Crystals of space group R3: calculated density, longitudinal speed of sound, maximum zone-centre phonon frequency without LO shift and elastic constant C12

For 18 crystals of space group R3, we calculated the density, longitudinal speed of sound, maximum zone-centre phonon frequency without LO shift and elastic constant C12 with PET-OMat-S, using UPET. The results are collected in the table below.

| crystal | density (g/cm³) | longitudinal speed of sound (km/s) | max. phonon at Γ, no LO shift (cm⁻¹) | C12 (GPa) |
|---|---|---|---|---|
| Mg2ZrSnS6 | 3.47 | 5.42 | 333.12 | 58.6 |
| Mg2ZrVS6 | 3.19 | 5.80 | 346.41 | 55.8 |
| Al4CoPt3 | 10.99 | 5.01 | 359.84 | 129.9 |
| TiIn3O6 | 6.31 | 5.72 | 505.35 | 122.5 |
| NaFeBi2O6 | 7.00 | 4.77 | 549.85 | 87.7 |
| BaHfMn2O6 | 6.69 | 5.22 | 593.00 | 89.9 |
| Sc2TiBiO6 | 5.78 | 5.76 | 600.92 | 125.5 |
| TiFe2BiO6 | 6.35 | 5.46 | 610.48 | 130.9 |
| HfFe2PbO6 | 7.90 | 5.05 | 624.76 | 120.8 |
| Hf2MnZnO6 | 7.81 | 5.11 | 641.52 | 144.6 |
| Mg2TiGeO6 | 4.26 | 7.97 | 677.13 | 130.0 |
| VCuGe2O6 | 5.68 | 6.90 | 679.11 | 148.3 |
| Ru4SiC3 | 8.14 | 4.85 | 680.35 | 112.9 |
| Mn3SO6 | 4.63 | 6.72 | 695.28 | 129.7 |
| Al2Ga3InN6 | 5.33 | 7.51 | 704.45 | 106.8 |
| Mg2SiGeO6 | 4.25 | 8.58 | 712.69 | 131.6 |
| Ag6MoSiO8 | 5.87 | 3.23 | 830.89 | 31.4 |
| Si3Pb3N8 | 7.32 | 5.16 | 901.71 | 80.0 |

A higher density is mostly accompanied by a lower longitudinal speed of sound in this set, though not in every case. Compared with Ag6MoSiO8, Hf2MnZnO6 has a higher density (7.81 g/cm³ versus 5.87 g/cm³) but a longitudinal speed of sound that is higher (5.11 km/s versus 3.23 km/s), contrary to the general tendency. The same kind of deviation appears for VCuGe2O6 relative to Mg2ZrSnS6, since VCuGe2O6 combines a higher density (5.68 g/cm³, compared with 3.47 g/cm³) with a higher longitudinal speed of sound (6.90 km/s, compared with 5.42 km/s). Although the density of Sc2TiBiO6 (5.78 g/cm³) is close to that of Ag6MoSiO8 (5.87 g/cm³), their longitudinal speeds of sound differ clearly, at 5.76 km/s and 3.23 km/s.